**Comparing gap between filled and empty levels, maximum shift of a host atom and outward shift of the neighbours across point defects in crystals that contain yttrium**

For 6 point defects in crystals that contain yttrium, we compute the gap between filled and empty levels, maximum shift of a host atom and outward shift of the neighbours with PBE, using CP2K 2026.2, and collect the results in the table below.

```
crystal,crystal structure,defect,gap between filled and empty levels (eV),max. shift of a host atom (Å),mean outward shift of neighbours (Å)
LiYS2,R-3m,"Li vacancy, cell of 27 atoms",0.000,0.1,0.08
YHSe,P-6m2,"Se vacancy, cell of 23 atoms",0.629,0.1,-0.04
YPtBi,half-Heusler,"Y vacancy, cell of 23 atoms",0.000,0.1,0.08
YAuSn,half-Heusler,"Sn-on-Au antisite, cell of 24 atoms",0.000,0.1,0.12
LaY2ScO6,R3,"Y-on-La antisite, cell of 40 atoms",4.272,0.2,-0.10
YAuO2,P6_3/mmc,"Y-on-Au antisite, −1.5% biaxial strain in the (0001) plane, cell of 32 atoms",0.024,0.2,0.09
```

Most crystals follow one pattern here: the larger the gap between filled and empty levels, the smaller the outward shift of the neighbours. The Y-on-Au antisite in YAuO2 does not follow this trend. Its gap between filled and empty levels is larger than that of the Li vacancy in LiYS2 (0.024 eV against 0.000 eV), but its outward shift of the neighbours is larger (0.09 Å against 0.08 Å).